# Calculated change in volume per atom and maximum gap near the Fermi level of point defects in crystals that contain zinc

We calculated the change in volume per atom and maximum gap near the Fermi level of 6 point defects in crystals that contain zinc with PBEsol. The runs were done in VASP. The table shows the results.

```json
[
  {"crystal": "Zn2SeS", "crystal structure": "I-42m", "defect": "25% P", "change in volume (%)": 0.07, "max. gap near the Fermi level (eV)": 1.45},
  {"crystal": "ZnHgSeSO8", "crystal structure": "Pm", "defect": "F-doped, cell of 24 atoms", "change in volume (%)": 4.13, "max. gap near the Fermi level (eV)": 1.60},
  {"crystal": "MgZnO2", "crystal structure": "P3m1", "defect": "Li-doped, cell of 36 atoms", "change in volume (%)": -0.80, "max. gap near the Fermi level (eV)": 1.75},
  {"crystal": "ZnS", "crystal structure": "zinc blende", "defect": "Cu-doped, cell of 32 atoms", "change in volume (%)": -0.85, "max. gap near the Fermi level (eV)": 1.87},
  {"crystal": "Mg3Zn5S8", "crystal structure": "Pm", "defect": "Cd-doped, cell of 32 atoms", "change in volume (%)": 1.63, "max. gap near the Fermi level (eV)": 2.23},
  {"crystal": "Zn2Al3GaO8", "crystal structure": "R-3m", "defect": "F-doped, cell of 28 atoms", "change in volume (%)": 2.79, "max. gap near the Fermi level (eV)": 3.02}
]
```

The maximum gap near the Fermi level and the change in volume per atom show no clear relation in this table. The change in volume per atom ranges from -0.85 % for Cu-doped ZnS to 4.13 % for F-doped ZnHgSeSO8. The mean change in volume per atom is 2.04 % for the crystals that contain oxygen. There are 3 of them. The mean for all other crystals is 0.28 %.